# Density of states near the Fermi level and Fermi velocity of crystals that contain tellurium

The density of states near the Fermi level and Fermi velocity of 11 crystals that contain tellurium were computed with PBE in GPAW 26.7.0. The table collects the results.

```
crystal             DOS within 0.2 eV of the Fermi level (states/eV per atom)  mean Fermi velocity (×10⁵ m/s)
LaHgTe2 (R-3m)                                                          0.673                           3.266
TiTe2 (CdI2 type)                                                       0.487                           4.044
GaHgTeSe (P4/mmm)                                                       0.407                           7.986
HgTe (CsCl type)                                                        0.803                           7.347
AgInTe2 (R3m)                                                           0.199                           3.088
GaTe (rock salt)                                                        0.416                          10.973
MnTe (rock salt)                                                        0.654                           5.247
MnNiTe2 (P-3m1)                                                         0.529                           4.482
GaInTeSe (P4/mmm)                                                       0.368                           8.498
CuTe (zinc blende)                                                      0.782                           5.954
MnCdTeSe (P3m1)                                                         0.303                           3.099
```

We find no clear link between the density of states near the Fermi level and the Fermi velocity here. The Fermi velocity ranges from 3.088 ×10⁵ m/s for AgInTe2 to 10.973 ×10⁵ m/s for GaTe. For the 3 crystals that contain gallium, the mean Fermi velocity is 9.152 ×10⁵ m/s, against 4.566 ×10⁵ m/s for the rest.